**Point defects in crystals that contain arsenic, with calculated distance to the site's neighbours and density of states near the Fermi level**

Listed here are 13 point defects in crystals that contain arsenic together with their distance to the site's neighbours and density of states near the Fermi level. The values were computed with PBE in VASP.

| crystal | crystal structure | defect | mean distance to neighbours (Å) | DOS within 0.4 eV of the Fermi level (states/eV per atom) |
|---|---|---|---|---|
| GaInAsN | P3m1 | Si-doped, cell of 36 atoms | 1.78 | 0.264 |
| In2AsN | P3m1 | 12.5% Cd | 2.19 | 0.214 |
| Al3AsN2 | Imm2 | Ge-doped, cell of 30 atoms | 2.47 | 0.085 |
| LaPd2As2 | I4/mmm | Pt-doped, cell of 25 atoms | 2.56 | 0.379 |
| W2As3 | C2/m | 8.33% Si | 2.56 | 0.412 |
| Fe2AsI | – | 11.1% Te, sheet | 2.61 | 0.712 |
| LiFeAs | P4/nmm | Sn-doped, cell of 24 atoms | 2.61 | 0.635 |
| Al5InAs6 | P-3m1 | Si-doped, cell of 36 atoms | 2.64 | 0.328 |
| ScAlAs2 | R-3m | Ge-doped, cell of 28 atoms | 2.75 | 0.237 |
| ZrHfAs2 | P-6m2 | Sb-doped, cell of 32 atoms | 2.92 | 0.334 |
| LaSb2As3 | Amm2 | 8.33% Sn, +1.5% biaxial strain in the (10-10) plane | 3.06 | 0.426 |
| Sr2AsH | P4/mmm | Si-doped, −1% biaxial strain in the (001) plane, cell of 32 atoms | 3.24 | 0.135 |
| Ca3Hg3As2P | P3 | Te-doped, cell of 27 atoms | 3.30 | 0.327 |

No clear connection between the distance to the site's neighbours and the density of states near the Fermi level is apparent in these data. Of all entries, Fe2AsI with 11.1% Te has the highest density of states near the Fermi level (0.712 states/eV per atom) and Ge-doped Al3AsN2 the lowest (0.085 states/eV per atom).